The following table contains calculated values of the minimum optical phonon frequency and static permittivity for 8 crystals that contain arsenic. The calculations were performed in VASP with PBE.

```
crystal            min. optical phonon at Γ (cm⁻¹)  static relative permittivity
Al4AsP3 (P-43m)                              120.8                            11
Al2B3As5 (C2)                                135.2                            12
B6As (R-3m)                                  225.0                             8
Li3As (P6_3/mmc)                              81.8                            12
NaAsF6 (R-3)                                  53.1                             4
Al3Ga3AsP5 (Pmm2)                             71.3                            12
Al4AsP3 (Amm2)                                86.9                            11
Al8AsP7 (Cm)                                  94.2                            11
```

The minimum optical phonon frequency and the static permittivity of these crystals do not appear to be related in any clear way. The minimum optical phonon frequency ranges from 53.1 cm⁻¹ for NaAsF6 to 225.0 cm⁻¹ for B6As.